The table below lists 7 phosphorus-doped crystals with their substitution energy, maximum atomic spin moment and maximum gap near the Fermi level. All values were calculated with r2SCAN+D3(BJ) in the unnamed plane-wave code.

| crystal | crystal structure | defect | substitution energy (eV) | max. spin moment of an atom (μB) | max. gap near the Fermi level (eV) |
|---|---|---|---|---|---|
| KNaSe | half-Heusler | P-doped, cell of 24 atoms | 3.57 | 0.61 | 1.650 |
| Li2O | antifluorite | P-doped, cell of 48 atoms | 7.93 | 0.40 | 3.723 |
| SnSeS | P2/m | P-doped, cell of 24 atoms | 2.05 | 0.37 | 0.603 |
| MgTa2O6 | Pmn2_1 | P-doped, cell of 36 atoms | 7.24 | 0.36 | 1.511 |
| Al2O3 | R-3c | P-doped, cell of 40 atoms | 10.93 | 0.31 | 3.096 |
| HgO | Pnma | P-doped, cell of 32 atoms | 2.08 | 0.29 | 0.615 |
| InGaZnO4 | R3m | P-doped, cell of 28 atoms | 6.97 | 0.28 | 0.488 |

Among these crystals, P-doped Li2O has the largest maximum gap near the Fermi level (3.723 eV) and P-doped InGaZnO4 the smallest (0.488 eV). Crystals with a higher substitution energy tend to have a larger maximum gap near the Fermi level as well, though not in every case. Compare P-doped InGaZnO4 with P-doped HgO: P-doped InGaZnO4 has a higher substitution energy (6.97 eV versus 2.08 eV), and still its maximum gap near the Fermi level of 0.488 eV is smaller than the 0.615 eV of P-doped HgO. The defects are neutral, and their energies are for atoms exchanged with the pure elements.